# Results for crystals with the Heusler structure: maximum zone-centre phonon frequency without LO shift, product of resistivity and mean free path and lattice parameter a

The unnamed code was used with r2SCAN to calculate the maximum zone-centre phonon frequency without LO shift, product of resistivity and mean free path and lattice parameter a of 13 crystals with the Heusler structure. The table gives the results.

\begin{tabular}{lrrr}
\hline
crystal & max. phonon at Γ, no LO shift (cm⁻¹) & resistivity × mean free path (×10⁻¹⁶ Ω m²) & a (Å) \\
\hline
Al2CoRu & 360.73 & 10.46 & 5.8206 \\
Al2CoCu & 337.30 & 7.89 & 5.7766 \\
Al2CuRh & 314.62 & 8.20 & 5.9481 \\
AlGaNi2 & 314.40 & 7.20 & 5.7369 \\
Al2CoAu & 299.25 & 8.24 & 6.0165 \\
Al2CoAg & 291.96 & 8.42 & 6.0138 \\
TiNbMo2 & 269.46 & 5.20 & 6.3727 \\
NbWMo2 & 251.62 & 7.50 & 6.3722 \\
TaNbMo2 & 247.65 & 6.78 & 6.4349 \\
Al2CuAg & 239.79 & 9.44 & 6.1697 \\
TaWMo2 & 237.64 & 7.87 & 6.3713 \\
RuWGe2 & 205.82 & 6.37 & 6.1322 \\
PtWGe2 & 187.75 & 15.56 & 6.2242 \\
\hline
\end{tabular}

The lattice parameter a tends to fall as the maximum zone-centre phonon frequency without LO shift rises. It is mostly smaller where the maximum zone-centre phonon frequency without LO shift is higher. Check TiNbMo2 and RuWGe2 for yourself. TiNbMo2 has the higher maximum zone-centre phonon frequency without LO shift (269.46 cm⁻¹, against 205.82 cm⁻¹ for RuWGe2), yet its lattice parameter a (6.3727 Å) is larger than that of RuWGe2 (6.1322 Å). Down the group, the maximum zone-centre phonon frequency without LO shift shows no steady trend: Al2CoCu 337.30 cm⁻¹, Al2CoAg 291.96 cm⁻¹, Al2CoAu 299.25 cm⁻¹.